Values of Young's modulus and Debye temperature across crystals of three elements

For this entry we calculated the Young's modulus and Debye temperature of 8 crystals of three elements, using PBE+D3(BJ) as implemented in VASP. Keep in mind that the mean atomic mass is fixed by the formula and is not an output of the calculations.

| crystal | structure | Young's modulus (GPa) | mean atomic mass (u) | elastic Debye temperature (K) |
|---|---|---|---|---|
| Mg3CdO4 | P-43m | 99.4 | 31.17 | 431.9 |
| KNbCl6 | F-43m | 12.7 | 43.09 | 151.3 |
| Sr3MgO4 | Pm-3m | 158.8 | 43.90 | 490.9 |
| Al2SbAs | P-4m2 | 86.0 | 62.66 | 325.1 |
| CuAgS | Cmcm | 47.0 | 67.83 | 211.9 |
| Al3GaSb4 | P-43m | 75.0 | 79.71 | 274.6 |
| Al2BiAs | P-4m2 | 75.2 | 84.47 | 263.5 |
| GaAlSb2 | P-4m2 | 75.5 | 85.06 | 267.0 |

If you sort by Young's modulus, you will see the Debye temperature climb along with it for most of the crystals, though not for every one. For Al2BiAs and Al3GaSb4 the rule breaks down. The Young's modulus is 75.2 GPa for Al2BiAs and 75.0 GPa for Al3GaSb4, while the Debye temperature is 263.5 K for Al2BiAs and 274.6 K for Al3GaSb4, so the Debye temperature of Al2BiAs is lower. The highest Young's modulus belongs to Sr3MgO4, with 158.8 GPa, and the lowest Young's modulus to KNbCl6, with 12.7 GPa.